This entry records the effective hole mass and lattice parameter b of 7 crystals of space group P1 that contain phosphorus. The values came from PBE calculations run in the unnamed plane-wave code.

\begin{tabular}{lrr}
\hline
crystal & hole mass (mₑ) & b (Å) \\
\hline
Al5InSbAs3P2 & 0.3 & 7.084 \\
Mg2Zn2Si4P5N3 & 0.8 & 6.247 \\
Al2Ga3InP6 & 0.2 & 6.832 \\
Al2GaIn3P6 & 0.2 & 7.011 \\
Mg2Zn2Si4P3N5 & 1.9 & 5.997 \\
Al7Sb3As3P & 0.2 & 7.228 \\
Al2In4As5P & 0.1 & 7.324 \\
\hline
\end{tabular}

In most cases, a crystal with a larger lattice parameter b showed a smaller effective hole mass. Against this tendency, the effective hole mass of Al5InSbAs3P2 (0.3 mₑ) was larger than that of Al2Ga3InP6 (0.2 mₑ), even though Al5InSbAs3P2 had the larger lattice parameter b (7.084 Å against 6.832 Å). For the 3 crystals that contain arsenic, the mean lattice parameter b came to 7.212 Å. For the remaining crystals it came to 6.522 Å. These calculations did not show whether all of these crystals can be made. Some of them exist only on paper.